### Crystals that contain potassium: mean nearest-neighbour distance and elastic constant C11

Mean nearest-neighbour distance and elastic constant C11, calculated with MACE-MPA-0 in MACE, for 12 crystals that contain potassium. Values are below.

```
crystal               mean nearest-neighbour distance (Å)  C11 (GPa)
KLaSn2O6 (Fm-3m)                                    2.216      281.1
KLaGeO4 (P4/nmm)                                    2.126      180.8
KLi2Ta2Nb2AgO12 (R3)                                1.997      140.3
KCuO (half-Heusler)                                 2.565      107.5
KMg4As2P (P4/mmm)                                   2.766       71.0
K3LiO2 (Pn-3m)                                      2.702       69.9
KFe2Hg9 (P6/mmm)                                    2.913       44.5
KH (rock salt)                                      2.827       38.8
KFe2BiAs (I4mm)                                     2.624       38.2
K3I2Cl (P-3m1)                                      3.412       21.4
K3Sr (Cu3Au type)                                   4.590        5.6
KSe3Cl (R3m)                                        2.659        3.7
```

Where the mean nearest-neighbour distance is larger, the elastic constant C11 is mostly lower. Compare KFe2Hg9 and KSe3Cl. KFe2Hg9 has the larger mean nearest-neighbour distance, 2.913 Å against 2.659 Å. But its elastic constant C11 is higher, 44.5 GPa against 3.7 GPa. Mean elastic constant C11 for the 5 crystals that contain oxygen: 155.9 GPa. For the rest: 31.9 GPa. Not all of these crystals may be possible to make. Calculations of this kind cannot tell. Some are only known on paper.